Calculated values (PBEsol, VASP) of the change in volume per atom, density of states near the Fermi level, substitution energy and distance to the site's neighbours are tabulated for 10 point defects in crystals that contain iridium.

| crystal | crystal structure | defect | change in volume (%) | DOS within 0.4 eV of the Fermi level (states/eV per atom) | substitution energy (eV) | mean distance to neighbours (Å) |
|---|---|---|---|---|---|---|
| Ir | hcp | Pt-doped, cell of 36 atoms | 0.19 | 1.16 | 0.309 | 2.735 |
| PdIrGe | P4/nmm | Bi-doped, cell of 24 atoms | 2.92 | 0.69 | 1.123 | 2.671 |
| Ir3W | P6_3/mmc | Re-doped, cell of 24 atoms | −0.22 | 0.61 | 0.946 | 2.719 |
| Ta2NbIr | Heusler | Hf-doped, cell of 32 atoms | 0.36 | 0.53 | 0.697 | 2.798 |
| IrO2 | P4_2/mnm | Na-doped, cell of 24 atoms | 1.69 | 0.53 | −0.030 | 2.119 |
| SrCaIr3O8 | R3m | Cl-doped, cell of 26 atoms | 5.45 | 0.46 | 1.990 | 2.354 |
| TiIrO4 | Cmmm | N-doped, cell of 24 atoms | 0.34 | 0.39 | 3.357 | 1.939 |
| AlCuIr | Pmmm | Ag-doped, cell of 24 atoms | 1.48 | 0.36 | 0.322 | 2.820 |
| Li2GaIr | F-43m | Zn-doped, cell of 32 atoms | 0.11 | 0.28 | 0.919 | 2.566 |
| Al3Cu2Ir | Cmmm | Cd-doped, cell of 24 atoms | 1.73 | 0.24 | 0.865 | 2.813 |

The density of states near the Fermi level is of no clear help in judging the substitution energy for these crystals. The density of states near the Fermi level of Pt-doped Ir, 1.16 states/eV per atom, is the highest density of states near the Fermi level in the table. At the other end stands Cd-doped Al3Cu2Ir with 0.24 states/eV per atom.